# Table of density of states near the Fermi level, elastic constant C11 and Debye temperature for crystals that contain molybdenum

Each row gives the calculated density of states near the Fermi level, elastic constant C11 and Debye temperature for one of 13 crystals that contain molybdenum. The calculations used r2SCAN, run in VASP 6.6.1.

```
crystal,structure,DOS within 0.2 eV of the Fermi level (states/eV per atom),C11 (GPa),elastic Debye temperature (K)
Cd3Mo,Cu3Au type,0.3,166.32,299.1
ZrMo2,cubic Laves,0.5,265.76,336.8
MoPbO3,cubic perovskite,0.4,332.47,347.1
VMo,CsCl type,0.7,395.66,381.3
AlMo3,Fm-3m,0.8,271.82,382.7
V2FeMo,Heusler,0.4,473.18,538.1
SrMoO3,cubic perovskite,0.4,371.97,547.5
Ba2TiMoO6,Fm-3m,0.3,325.06,570.0
ReMoO6,P4mm,0.2,362.53,572.0
Hf3MoC4,Pm-3m,0.3,556.81,587.9
TaMo3C4,Pm-3m,0.5,684.58,642.8
NbMoC2,P4/mmm,0.5,569.08,732.1
MoB2,P6_3/mmc,0.2,532.25,906.4
```

Crystals with a higher elastic constant C11 tend to have a higher Debye temperature as well. VMo and Ba2TiMoO6 depart from this. VMo has the higher elastic constant C11 (395.66 GPa against 325.06 GPa), yet its Debye temperature is lower (381.3 K against 570.0 K). Another case concerns V2FeMo and ReMoO6. The elastic constant C11 is higher for V2FeMo (473.18 GPa versus 362.53 GPa), and yet the Debye temperature of V2FeMo (538.1 K) is lower than that of ReMoO6 (572.0 K).